# Calculated maximum zone-centre phonon frequency without LO shift, density, minimum optical phonon frequency and mean nearest-neighbour distance for crystals that contain germanium

The table lists the maximum zone-centre phonon frequency without LO shift, density, minimum optical phonon frequency and mean nearest-neighbour distance of 8 crystals that contain germanium. All values were calculated with PET-OMat-S in UPET.

| crystal | max. phonon at Γ, no LO shift (cm⁻¹) | density (g/cm³) | min. optical phonon at Γ (cm⁻¹) | mean nearest-neighbour distance (Å) |
|---|---|---|---|---|
| Ge7Sn (P3m1) | 266.2 | 5.1 | 37.5 | 2.52 |
| Hf2TaNbGe4 (Pmmm) | 250.9 | 10.6 | −32.6 | 2.68 |
| Si5Ge (P31m) | 491.6 | 2.8 | 96.9 | 2.37 |
| Zn2GeAsP (P4mm) | 216.1 | 4.9 | −96.8 | 2.54 |
| TiVGe2 (Cmmm) | 300.7 | 6.6 | −49.5 | 2.57 |
| FeCuGe2O6 (R3) | 638.1 | 5.8 | 92.8 | 1.93 |
| TiNiSiGe (Pm) | 366.9 | 6.0 | 83.7 | 2.42 |
| Ta2NbSi2Ge4 (C222) | 363.2 | 9.3 | 95.9 | 2.63 |

When the crystals are compared, a higher maximum zone-centre phonon frequency without LO shift is usually matched by a higher minimum optical phonon frequency. TiVGe2 is an exception. Its maximum zone-centre phonon frequency without LO shift is higher than that of Ge7Sn (300.7 cm⁻¹ against 266.2 cm⁻¹). Yet its minimum optical phonon frequency, −49.5 cm⁻¹, is lower than that of Ge7Sn, 37.5 cm⁻¹. The minimum optical phonon frequency ranges from −96.8 cm⁻¹ for Zn2GeAsP to 96.9 cm⁻¹ for Si5Ge.

By convention, an imaginary phonon frequency is written here as a negative number. Any structure with such a frequency is taken to be unstable in this form.